For 11 crystals of space group R3m that contain phosphorus, the maximum zone-centre phonon frequency without LO shift, Debye temperature and volume per atom given here were obtained from calculations with LDA, performed in CP2K 2026.2. The column for mean atomic mass is derived from the composition of each crystal rather than from the calculations. Volumes obtained with LDA are generally a little smaller than measured values, so that the densities are somewhat overestimated.

| crystal | max. phonon at Γ, no LO shift (cm⁻¹) | mean atomic mass (u) | elastic Debye temperature (K) | volume per atom (Å³) |
|---|---|---|---|---|
| GaBP2 | 736.84 | 35.62 | 616.5 | 15.4 |
| Al4As3P | 440.45 | 45.46 | 423.8 | 21.7 |
| InBP2 | 731.22 | 46.89 | 403.7 | 17.6 |
| Ga7AsP6 | 392.64 | 53.49 | 427.4 | 20.1 |
| AlIn3Sb3P | 356.03 | 95.96 | 237.8 | 29.9 |
| AsPTe2Se | 301.84 | 88.01 | 246.5 | 24.4 |
| GaAlP2 | 447.17 | 39.66 | 485.9 | 20.1 |
| Al7AsP6 | 485.33 | 32.12 | 521.0 | 20.3 |
| Ga2AsP | 361.46 | 61.34 | 387.5 | 20.9 |
| AlGaPN | 675.16 | 35.42 | 515.6 | 15.1 |
| BiPTe2S | 286.24 | 105.44 | 217.6 | 26.0 |

As a rule, though with some deviations, the crystals whose Debye temperature is higher are those whose mean atomic mass is lower. A counterexample is provided by GaBP2 and Al7AsP6. With a Debye temperature of 616.5 K, GaBP2 exceeds the 521.0 K of Al7AsP6 in this respect, yet its mean atomic mass is higher: 35.62 u, as opposed to 32.12 u for Al7AsP6. The Debye temperature ranges from 217.6 K for BiPTe2S to 616.5 K for GaBP2. A comparison of averages gives a mean Debye temperature of 486.6 K for the 5 crystals that contain gallium, against 341.7 K for all other entries.